The maximum gap near the Fermi level and maximum atomic spin moment of point defects in crystals that contain zirconium

For 8 point defects in crystals that contain zirconium, the maximum gap near the Fermi level and maximum atomic spin moment were calculated with HSE06, using the unnamed code. The results are collected in the table that follows. Relaxation of the crystal structures preceded these calculations and was carried out with PBEsol.

```
crystal     crystal structure                                      defect  max. gap near the Fermi level (eV)  max. spin moment of an atom (μB)
ZrHf2Si3N8                 P1   N vacancy (site 8 of 8), cell of 27 atoms                               1.293                              0.10
ZrHf2TiO8                  Pm  Hf vacancy (site 1 of 2), cell of 23 atoms                               2.154                              0.82
ZrTiO4                   P2/c                Ti vacancy, cell of 35 atoms                               2.199                              0.78
Ba2ZrTiO6                Pmm2                Ti vacancy, cell of 39 atoms                               2.389                              0.76
Ba2ZrHfO6              P4/mmm            F interstitial, cell of 31 atoms                               2.808                              0.71
ZrHf3O8                  Pmm2                                     6.25% N                               2.975                              0.59
ZrHfO4                P-42_1m                Hf vacancy, cell of 23 atoms                               3.035                              0.91
ZrO2                   P2_1/c                  Ag-doped, cell of 24 atoms                               3.128                              0.32
```

No consistent connection between maximum atomic spin moment and maximum gap near the Fermi level can be read from these values. Of all the entries, Ag-doped ZrO2 shows the largest maximum gap near the Fermi level and the N vacancy in ZrHf2Si3N8 the smallest: 3.128 eV against 1.293 eV.